Results for crystals of two elements: volume per atom, basal-plane Drude plasma energy and density

The following table gives the volume per atom, basal-plane Drude plasma energy and density of 10 crystals of two elements, as calculated in SIESTA with optB88-vdW.

```
crystal            volume per atom (Å³)  basal-plane Drude plasma energy (eV)  density (g/cm³)
PtRu (P4/mmm)                     14.80                                 8.282             16.6
Ag2Pt (CdI2 type)                 16.86                                 7.389             13.5
Cu2Pt (CdI2 type)                 13.42                                 7.632             13.3
AgPd (WC type)                    16.47                                 6.293             10.8
TaAl (P4/mmm)                     16.93                                 4.691             10.2
CuAg (WC type)                    15.11                                 8.726              9.4
TaS2 (R-3m)                       19.97                                 5.443              6.8
ZrH2 (I4/mmm)                      9.23                                 3.500              5.6
NbS2 (R-3m)                       20.08                                 5.058              4.3
CaSi2 (R-3m)                      22.65                                 1.866              2.4
```

In most cases, a higher density goes together with a higher basal-plane Drude plasma energy. Compare Ag2Pt and CuAg: the density is higher for Ag2Pt (13.5 g/cm³ as opposed to 9.4 g/cm³), yet the basal-plane Drude plasma energy of Ag2Pt is lower, at 7.389 eV against 8.726 eV. The mean basal-plane Drude plasma energy is 7.768 eV for the 3 crystals that contain platinum, and 5.082 eV for all the others.